Calculated with SevenNet-l3i5 in SevenNet, the distance to the site's neighbours and change in volume per atom of 9 point defects in crystals that contain sulfur are listed here.

| crystal | crystal structure | defect | mean distance to neighbours (Å) | change in volume (%) |
|---|---|---|---|---|
| MgCr2S4 | spinel | 12.5% Pd | 2.44 | 0.31 |
| Cu2HgGeS4 | Pmn2_1 | In-doped, cell of 32 atoms | 2.55 | -0.14 |
| Zn2TeS | R3m | P-doped, cell of 28 atoms | 2.36 | -0.27 |
| Sn2SeS | R-3m | 14.3% Cl | 3.11 | 1.33 |
| Cd2SeS | R3m | 12.5% P | 2.54 | -0.22 |
| Na3AuS2 | R-3c | 25% As | 2.44 | 5.44 |
| MnS | R-3m | As-doped, cell of 28 atoms | 2.55 | -0.52 |
| Zr2SN2 | P6_3/mmc | 25% As | 3.09 | 1.28 |
| Zn3HgS4 | P3m1 | 16.7% Au | 2.46 | 1.82 |

Sn2SeS with 14.3% Cl has the largest distance to the site's neighbours in the table, 3.11 Å. The smallest belongs to P-doped Zn2TeS, with 2.36 Å. In these data, change in volume per atom does not follow distance to the site's neighbours in any clear way.